## Crystals of space group P-3m1 that contain oxygen: volume per atom and band gap

The table lists the volume per atom and band gap of 15 crystals of space group P-3m1 that contain oxygen, calculated with PBE in CP2K.

```
crystal     volume per atom (Å³)  band gap (eV)
In2O3                      13.11          0.435
Ga2InBiO6                  13.09          0.749
MgCu2SiO4                  11.28          0.000
Ba3ZrTi2O9                 13.86          1.980
AlInCu2O4                  12.35          0.451
Li2ScRhO4                  12.41          1.038
K3Cr2CuO8                  15.33          1.121
La2O3                      16.85          3.821
TiSnO4                     27.16          2.203
K3Cr2AgO8                  16.86          2.266
AlGaIn2O4                  12.75          0.000
Lu2SO2                     15.62          3.187
Ta2Pb4O9                   16.19          2.367
CsAu3O2                    29.36          1.829
Bi2SO2                     19.33          1.458
```

CsAu3O2 has the largest volume per atom in the table (29.36 Å³). The smallest volume per atom is found for MgCu2SiO4 (11.28 Å³). Sorted by band gap, the crystals fall roughly into the same order by volume per atom. A larger band gap usually comes with a larger volume per atom. The tendency does not hold for Lu2SO2 and CsAu3O2. The band gap of Lu2SO2, 3.187 eV, is larger than that of CsAu3O2, 1.829 eV, but its volume per atom, 15.62 Å³, is smaller than the 29.36 Å³ of CsAu3O2. A further case is given by Li2ScRhO4, whose band gap is 1.038 eV and thus larger than that of In2O3 (0.435 eV). Its volume per atom, however, is smaller: 12.41 Å³ for Li2ScRhO4 against 13.11 Å³ for In2O3. The 4 crystals that contain indium have a mean volume per atom of 12.82 Å³. For the others the mean is 17.66 Å³.

With PBE, calculated band gaps usually come out smaller than measured values.